## Table of mean nearest-neighbour distance and surface energy for films with (10-10) faces

We calculate the mean nearest-neighbour distance and surface energy of 17 films with (10-10) faces with PET-OMAD-S, using UPET, and collect the results below.

```
crystal              crystal structure    film  mean nearest-neighbour distance (Å)  surface energy (J/m²)
LiMg2(10-10)                     P-3m1   5.5 Å                               2.9897                  0.598
YMgGa(10-10)                     P-62m  12.3 Å                               2.8342                  1.274
HgTe(10-10)                     P3_121  14.3 Å                               2.7408                  0.254
RhTe2(10-10)                 CdI2 type  16.9 Å                               2.6132                  0.801
TaCu(10-10)                       R-3m   4.0 Å                               2.5560                  2.153
CuSn(10-10)                  NiAs type   3.6 Å                               2.5357                  0.793
TiPdGe(10-10)                    P-62m   7.6 Å                               2.5297                  1.722
InP(10-10)                    wurtzite   3.6 Å                               2.4831                  0.526
NiAs(10-10)                  NiAs type   9.5 Å                               2.3656                  0.916
HfN(10-10)                   NiAs type  13.6 Å                               2.2127                  2.038
LuF3(10-10)                      P-3m1   6.7 Å                               2.1697                  0.279
HfTaC2(10-10)                     R-3m   4.6 Å                               2.0861                  4.104
Zr3HfNb2C3N3(10-10)               P31m   4.8 Å                               2.0624                  2.937
Mo2C(10-10)                      P-31m   4.5 Å                               2.0381                  3.276
YSc2N3(10-10)                    P-3m1   5.6 Å                               2.0232                  3.008
Zr2VN3(10-10)                    P-3m1   5.4 Å                               2.0150                  2.364
Ti3CN2(10-10)                    P-3m1   7.8 Å                               1.9763                  3.520
```

In general, where the surface energy is higher, the mean nearest-neighbour distance is smaller. One exception is YMgGa(10-10) compared with LuF3(10-10). Its surface energy is higher (1.274 J/m² against 0.279 J/m²), while its mean nearest-neighbour distance is larger (2.8342 Å against 2.1697 Å). The tendency also fails for TaCu(10-10) relative to NiAs(10-10). The surface energy of TaCu(10-10) is higher, at 2.153 J/m² against 0.916 J/m², but its mean nearest-neighbour distance is larger, at 2.5560 Å against 2.3656 Å. The 4 crystals that contain carbon have a mean surface energy of 3.459 J/m², the others 1.287 J/m².